Table of formation energy, density, density of states near the Fermi level and volume per atom for crystals of space group R3m

This table contains calculated formation energy, density, density of states near the Fermi level and volume per atom for 6 crystals of space group R3m. Method: r2SCAN. Program: VASP.

| crystal | formation energy (eV/atom) | density (g/cm³) | DOS within 0.2 eV of the Fermi level (states/eV per atom) | volume per atom (Å³) |
|---|---|---|---|---|
| ZrNbCN | −1.29 | 7.43 | 0.33 | 11.742 |
| InAuSe2 | −0.20 | 8.54 | 0.19 | 22.822 |
| SiGe2Sn | 0.09 | 4.86 | 0.02 | 24.961 |
| Ga2In3Sb4As | −0.25 | 5.55 | 0.03 | 31.315 |
| GaInSb2 | −0.21 | 5.54 | 0.02 | 32.072 |
| Sr2CdPt | −0.56 | 5.50 | 0.57 | 36.439 |

A higher density of states near the Fermi level mostly goes with a lower formation energy in this set. The tendency does not hold in every case. Compare InAuSe2 and Ga2In3Sb4As: the former has the higher density of states near the Fermi level (0.19 states/eV per atom against 0.03 states/eV per atom), but its formation energy is higher (−0.20 eV/atom against −0.25 eV/atom). Mean density of states near the Fermi level: 0.08 states/eV per atom for the 3 crystals that contain indium, 0.31 states/eV per atom for the rest.